For 19 crystals of two elements, the band gaps given below were calculated with HSE06, using the unnamed code. Structural relaxation preceded these calculations and was performed with PBE. The column of mean atomic mass depends only on the formula of each crystal, not on the calculations.

```
crystal,mean atomic mass (u),band gap (eV)
LaF3 (P6_3/mmc),49.0,9.35
HfO2 (P4_2/nmc),70.2,6.34
AlN (wurtzite),20.5,5.40
SnF2 (P4_12_12),52.2,4.27
MnSe (rock salt),67.0,2.52
In2S3 (Imm2),65.2,1.75
Rb2P3 (Fmmm),52.8,1.38
Nb2S5 (C2),49.4,1.17
Si2Sn (C2/m),58.3,0.77
CoSb3 (Im-3),106.1,0.75
Al2Ru (Fddd),51.7,0.58
RbAu (CsCl type),141.2,0.53
ZrS (WC type),61.6,0.00
VO2 (fluorite),27.6,0.00
Rb2Bi3 (Fmmm),159.6,0.00
Al6As (R-3m),33.8,0.00
NdS (rock salt),88.2,0.00
PdF2 (rutile),48.1,0.00
Nb2S5 (I4/mmm),49.4,0.00
```

In this table the band gap and the mean atomic mass show no clear relation. Averaged over the 3 crystals that contain fluorine, the band gap is 4.54 eV. Over the other crystals it is 1.32 eV.